The table lists the shear modulus, Poisson's ratio and longitudinal speed of sound of 15 crystals that contain titanium, calculated with PET-OMAD-S in UPET.

```
crystal       structure  shear modulus (GPa)  Poisson's ratio  longitudinal speed of sound (km/s)
Ti3VC2N2            R3m                  164             0.24                                9.35
TiGa3N4           Pm-3m                  149             0.25                                8.04
TiSn3TeSe3S4         Cm                   20             0.27                                3.54
TiGa             P4/mmm                   61             0.27                                5.51
TiNb2CN2             Pm                  129             0.28                                7.85
TiAl2Ru3         P4/mmm                  101             0.29                                6.38
TiAlCu             I4mm                   59             0.29                                6.03
TiNb2N3           P-3m1                  136             0.30                                7.88
YTi2S4I          P4/mmm                   28             0.30                                5.12
Li2TiCu2S4           Cm                   22             0.30                                4.94
Ti3AlN4            P3m1                   78             0.33                                8.65
TiMoS4             Cmmm                   38             0.33                                6.12
ZrTi2VSi4          Pmmm                   51             0.33                                6.38
TiAl2Cu             R3m                   37             0.33                                5.71
Ti2W3              C2/m                   60             0.37                                4.55
```

The data show a tendency for the longitudinal speed of sound to be higher in crystals whose shear modulus is higher. Comparing Ti2W3 with TiAl2Cu gives a counterexample. The shear modulus of Ti2W3 (60 GPa) exceeds that of TiAl2Cu (37 GPa), while the longitudinal speed of sound of Ti2W3 (4.55 km/s) is lower than that of TiAl2Cu (5.71 km/s).

Likewise, TiGa has a higher shear modulus than TiMoS4 (61 GPa and 38 GPa, respectively), while the longitudinal speed of sound of TiGa (5.51 km/s) is lower than that of TiMoS4 (6.12 km/s). Averaged over the 5 crystals that contain nitrogen, the shear modulus is 131 GPa. For the remaining crystals, the mean is 48 GPa. Among the entries, the highest shear modulus belongs to Ti3VC2N2, at 164 GPa, and the lowest to TiSn3TeSe3S4, at 20 GPa.